**Selenium-doped crystals: maximum atomic spin moment and gap between filled and empty levels**

Here we look at 9 selenium-doped crystals. For each one, the table gives the maximum atomic spin moment and gap between filled and empty levels, calculated with PBE using GPAW 26.7.0.

```
crystal    crystal structure                                                                defect  max. spin moment of an atom (μB)  gap between filled and empty levels (eV)
MnS                   Cmc2_1                                            Se-doped, cell of 32 atoms                              3.95                                      1.39
KI                 rock salt                                            Se-doped, cell of 32 atoms                              0.34                                      0.00
LiBr                  I4/mmm     Se-doped, +2% biaxial strain in the (001) plane, cell of 32 atoms                              0.32                                      0.27
NaLiBrCl                 R3m  Se-doped, −1.5% biaxial strain in the (0001) plane, cell of 28 atoms                              0.31                                      0.00
Si3Ge3N8                  Pm                                            Se-doped, cell of 28 atoms                              0.18                                      0.00
CsCu2I3                 Cmcm                                            Se-doped, cell of 24 atoms                              0.16                                      0.11
KIO4                  I4_1/a                                            Se-doped, cell of 24 atoms                              0.14                                      0.14
CsRbCl2O6                R3m                                            Se-doped, cell of 30 atoms                              0.14                                      0.75
Si3N4                 P6_3/m                                            Se-doped, cell of 28 atoms                              0.05                                      0.00
```

Among these crystals, the maximum atomic spin moment is largest for Se-doped MnS, where it reaches 3.95 μB. It is smallest for Se-doped Si3N4, at 0.05 μB. It is natural to ask whether the gap between filled and empty levels and the maximum atomic spin moment are linked. For the crystals in this table, there is no clear sign that they are.